Comparing distance to the site's neighbours and change in volume per atom among point defects in crystals that contain silicon

For 10 point defects in crystals that contain silicon, we collect here the distance to the site's neighbours and change in volume per atom as calculated with MACE-MPA-0 using MACE.

\begin{tabular}{lrrrr}
\hline
crystal & crystal structure & defect & mean distance to neighbours (Å) & change in volume (\%) \\
\hline
TaIrSi & Pnma & Pd-doped, cell of 24 atoms & 2.433 & -0.170 \\
Si3Ge & R3m & 8.33\% Ga, +1\% biaxial strain in the (0001) plane & 2.386 & 0.647 \\
Si7Ge6C & Cm & 7.14\% Ga & 2.421 & 0.413 \\
TiSi & Pnma & 12.5\% Hf & 2.685 & 2.468 \\
Si3GeO8 & P-4 & N-doped, cell of 24 atoms & 1.651 & 0.334 \\
Si4GeC3 & P-43m & 12.5\% Al & 2.096 & 0.911 \\
Si3Ge3N8 & R-3m & O-doped, cell of 28 atoms & 2.020 & 1.052 \\
Si & diamond & 1.85\% P & 2.356 & -0.512 \\
Y2Si2O7 & C2/m & 25\% Ga & 1.842 & 3.777 \\
NiPtIr2Si4 & Pm & Al-doped, cell of 32 atoms & 2.590 & 0.392 \\
\hline
\end{tabular}

The distance to the site's neighbours does not follow the change in volume per atom in any clear way across this set.